**Table of density, lattice parameter a and formation energy for crystals of space group F-43m that contain selenium**

The table below gives the density, lattice parameter a and formation energy of 13 crystals of space group F-43m that contain selenium, as calculated with r2SCAN in VASP.

```json
[
  {"crystal": "CaY4CdSe8", "density (g/cm³)": 4.5, "a (Å)": 11.8620, "formation energy (eV/atom)": -1.99},
  {"crystal": "MgSc4ZnSe8", "density (g/cm³)": 4.4, "a (Å)": 11.0943, "formation energy (eV/atom)": -1.74},
  {"crystal": "Sc4MnZnSe8", "density (g/cm³)": 4.6, "a (Å)": 11.0706, "formation energy (eV/atom)": -1.67},
  {"crystal": "Mg2SeS", "density (g/cm³)": 2.7, "a (Å)": 11.5902, "formation energy (eV/atom)": -1.55},
  {"crystal": "V4GaSe8", "density (g/cm³)": 5.7, "a (Å)": 10.2057, "formation energy (eV/atom)": -0.92},
  {"crystal": "LiIn5Se8", "density (g/cm³)": 5.5, "a (Å)": 11.3479, "formation energy (eV/atom)": -0.78},
  {"crystal": "Ta4AlTe4Se4", "density (g/cm³)": 7.9, "a (Å)": 10.9773, "formation energy (eV/atom)": -0.70},
  {"crystal": "Ta4GaTe4Se4", "density (g/cm³)": 8.2, "a (Å)": 10.9647, "formation energy (eV/atom)": -0.69},
  {"crystal": "Ta4InTe4Se4", "density (g/cm³)": 8.0, "a (Å)": 11.1244, "formation energy (eV/atom)": -0.65},
  {"crystal": "In5CuSe8", "density (g/cm³)": 5.9, "a (Å)": 11.2673, "formation energy (eV/atom)": -0.64},
  {"crystal": "In5AgSe8", "density (g/cm³)": 5.9, "a (Å)": 11.4161, "formation energy (eV/atom)": -0.64},
  {"crystal": "In5AuSe8", "density (g/cm³)": 6.3, "a (Å)": 11.3945, "formation energy (eV/atom)": -0.60},
  {"crystal": "Ta4FeTe4Se4", "density (g/cm³)": 8.2, "a (Å)": 10.9370, "formation energy (eV/atom)": -0.59}
]
```

- Where the formation energy is higher, the density is mostly higher too.
- An exception is seen with In5AuSe8 and Ta4GaTe4Se4: In5AuSe8 has the higher formation energy (−0.60 eV/atom against −0.69 eV/atom), yet its density (6.3 g/cm³) is lower than that of Ta4GaTe4Se4 (8.2 g/cm³).
- The highest formation energy in the table is found for Ta4FeTe4Se4 (−0.59 eV/atom), and the lowest for CaY4CdSe8 (−1.99 eV/atom).